Here you will find 14 crystals that contain thallium with their bulk modulus and band gap, each value calculated using r2SCAN as implemented in the unnamed code.

| crystal | bulk modulus (GPa) | band gap (eV) |
|---|---|---|
| Tl2Pt (I4/mcm) | 75.1 | 0.000 |
| Sc3Tl (Cu3Au type) | 64.0 | 0.000 |
| LiIn2TlC2 (P-6m2) | 36.2 | 0.000 |
| Li3TlTe3 (Pm-3m) | 28.5 | 0.000 |
| Na3TlTe3 (Pm-3m) | 23.8 | 0.000 |
| Zr2TlC (P6_3/mmc) | 125.2 | 0.000 |
| TlAgTe (Pnma) | 39.0 | 0.898 |
| TlAgSe (Pnma) | 45.1 | 0.910 |
| Tl2CuAuO2 (C2/m) | 21.6 | 0.977 |
| Y3ZnTlP4 (P-43m) | 42.2 | 1.208 |
| Tl2ICl (P4/mmm) | 17.9 | 2.106 |
| TlI (rock salt) | 16.1 | 2.471 |
| TlBr (rock salt) | 19.4 | 2.509 |
| TlCl (rock salt) | 22.1 | 2.718 |

In TlCl 2.718 eV, TlBr 2.509 eV, TlI 2.471 eV, a single element moves down its group from one entry to the next, and each step brings a drop in the band gap. By and large, the bulk modulus and the band gap move in opposite directions here: where the bulk modulus is higher, the band gap is usually smaller. The trend does not hold for TlAgSe compared with Na3TlTe3. Although TlAgSe has the higher bulk modulus, 45.1 GPa against 23.8 GPa, its band gap of 0.910 eV is larger than the 0.000 eV of Na3TlTe3.

Keep in mind that such calculations say nothing about whether each of these crystals can actually be made. Some are known only from calculations.